# A table of crystals of space group P3m1 with their minimum direct gaps

Let us work through a set of 12 crystals of space group P3m1. Their minimum direct gaps were calculated with VASP 6.6.1 at the HSE06 level and are listed below. Before these calculations, the crystal structures had been relaxed with PBEsol. Note the difference in kind here: the mean atomic mass comes from the formula alone, not from the calculations.

```
crystal     minimum direct gap (eV)  mean atomic mass (u)
AlB3N4                          6.4                  14.4
TiSi2C3                         1.9                  23.3
CaAlSiH                         1.7                  24.0
Al2InBN4                        2.3                  29.5
ZnBe3Se2S2                      4.5                  39.3
MgZnCd2O4                       1.5                  47.3
MgCd3SeS3                       2.1                  67.1
ZnCdHgS3                        1.6                  79.1
SiGeSn2                         0.3                  84.5
ZnHgSe2                         0.8                 106.0
Cd2TeSe                         1.1                 107.8
HgPbS2                          1.7                 118.0
```

As a rule, a higher mean atomic mass tends to come with a smaller minimum direct gap in this table, though not in every case. Compare ZnBe3Se2S2 and TiSi2C3. ZnBe3Se2S2 has the higher mean atomic mass, 39.3 u against 23.3 u. But its minimum direct gap, 4.5 eV, is larger than the 1.9 eV of TiSi2C3.

The 3 crystals that contain aluminium have a mean minimum direct gap of 3.5 eV. For the others, the mean is 1.7 eV. The largest minimum direct gap in the table belongs to AlB3N4 (6.4 eV). The smallest belongs to SiGeSn2 (0.3 eV).